Comparing work function and surface energy across films that contain ruthenium

For 10 films that contain ruthenium, we compute the work function and surface energy with PBE, using Quantum ESPRESSO, and collect the results in the table below.

```
crystal         crystal structure    film  work function (eV)  surface energy (J/m²)
In3Ru(001)               P4_2/mnm   7.4 Å                4.14                    1.2
AlRu(110)               CsCl type   6.4 Å                4.71                    2.2
NiRuSi4(100)                 C2/m   6.3 Å                4.98                    1.2
NbRu3(111)             Cu3Au type  11.2 Å                4.65                    2.2
RuGe(001)                   P2_13  12.2 Å                4.56                    1.6
RhRu(11-20)                  R-3m   8.1 Å                4.37                    2.7
PdRuSi4(11-20)               R-3m   6.0 Å                4.64                    1.2
GaRu2P(100)                  P2_1   4.8 Å                4.60                    1.3
ScRu(110)               CsCl type   6.8 Å                4.20                    1.9
NiRuGe2(010)               Pmn2_1  11.3 Å                4.48                    2.2
```

We find no clear connection between the surface energy and the work function of these crystals.